We report the c/a ratio and density of 7 crystals of space group P6/mmm. Every value results from a calculation with PBEsol in the unnamed plane-wave code.

```
crystal    c/a  density (g/cm³)
Hf        0.62            13.86
LaRh3B2   0.57             9.72
YCo5      0.81             8.06
CsCr3Sb5  1.71             6.32
YGa2      0.97             6.26
Rb3Bi     1.10             2.86
MgB2      1.14             2.68
```

A larger c/a ratio mostly goes with a lower density in this set. One exception is CsCr3Sb5: its c/a ratio is larger than that of Rb3Bi (1.71 against 1.10), yet its density is higher (6.32 g/cm³ against 2.86 g/cm³). The density ranges from 2.68 g/cm³ for MgB2 to 13.86 g/cm³ for Hf.